**Calculated outward shift of the neighbours, maximum atomic spin moment and maximum gap near the Fermi level of point defects in crystals that contain aluminium**

Calculations with PBE in VASP 6.6.1 provided the outward shift of the neighbours, maximum atomic spin moment and maximum gap near the Fermi level for the 13 point defects in crystals that contain aluminium in the following table.

| crystal | crystal structure | defect | mean outward shift of neighbours (Å) | max. spin moment of an atom (μB) | max. gap near the Fermi level (eV) |
|---|---|---|---|---|---|
| InAlN2 | P3m1 | N vacancy (site 4 of 6), cell of 35 atoms | -0.10 | 0.1 | 0.859 |
| Al3PN2 | Imm2 | P vacancy, cell of 29 atoms | -0.13 | 0.0 | 0.368 |
| Al2SbAs | P3m1 | Al vacancy (next to 3 As and 1 Sb), cell of 35 atoms | -0.16 | 0.1 | 0.392 |
| AlBN2 | P-4m2 | Al vacancy, cell of 31 atoms | 0.04 | 0.2 | 2.649 |
| Mg4NbAlO8 | I-4 | Mg vacancy, cell of 27 atoms | 0.27 | 0.6 | 3.442 |
| Hf2VAlO8 | I-4 | O vacancy (next to 1 V), cell of 23 atoms | -0.08 | 1.2 | 1.023 |
| Al3GaO6 | R3 | Al vacancy (site 3 of 3), cell of 39 atoms | 0.18 | 0.4 | 4.127 |
| AlGaS3 | C2/m | S-on-Al antisite, cell of 30 atoms | 0.10 | 0.2 | 0.674 |
| Al5GaAsP5 | Pmm2 | P-on-Al antisite (next to 4 P), cell of 24 atoms | 0.03 | 0.0 | 0.493 |
| Al3As2P | I-4m2 | Al-on-As antisite, cell of 30 atoms | 0.09 | 0.2 | 0.502 |
| ScAlGa2O6 | R3 | Sc vacancy, cell of 39 atoms | 0.13 | 0.4 | 2.929 |
| Al2GaInO6 | R3 | Al vacancy (site 1 of 2), cell of 39 atoms | 0.22 | 0.4 | 2.469 |
| GaAlN2 | Pmc2_1 | Ga vacancy, cell of 31 atoms | 0.18 | 0.4 | 2.182 |

Where the outward shift of the neighbours is larger, the maximum gap near the Fermi level is in most cases larger too. For the Al-on-As antisite in Al3As2P and the O vacancy in Hf2VAlO8, the tendency is reversed. Although the Al-on-As antisite in Al3As2P has the larger outward shift of the neighbours (0.09 Å against -0.08 Å), its maximum gap near the Fermi level of 0.502 eV is smaller than that of the O vacancy in Hf2VAlO8, 1.023 eV.

At 0.27 Å, the outward shift of the neighbours of the Mg vacancy in Mg4NbAlO8 is the largest in the table, while the Al vacancy in Al2SbAs has the smallest, -0.16 Å. The 6 crystals that contain gallium have a mean outward shift of the neighbours of 0.14 Å, while the others average -0.01 Å.